**Crystals of the CsCl type: density of states near the Fermi level, Poisson's ratio and lattice parameter a**

This table covers 12 crystals of the CsCl type. It shows the density of states near the Fermi level, Poisson's ratio and lattice parameter a of each. The values were computed with PBEsol, using VASP.

```
crystal  DOS within 0.2 eV of the Fermi level (states/eV per atom)  Poisson's ratio   a (Å)
LaTl                                                          0.91             0.37  3.9188
YAg                                                           0.65             0.33  3.5809
YAu                                                           0.61             0.35  3.5474
AuSn                                                          0.42             0.47  3.4829
YCu                                                           0.58             0.29  3.4236
LiZr                                                          1.02             0.33  3.3212
ZrV                                                           1.48             0.37  3.3109
GaRh                                                          0.42             0.36  2.9958
ZnIr                                                          0.91             0.34  2.9953
CuIr                                                          1.77             0.40  2.9409
OsSi                                                          0.14             0.31  2.9383
NiB                                                           0.44             0.38  2.4920
```

Knowing the Poisson's ratio does not help to predict the density of states near the Fermi level for these crystals.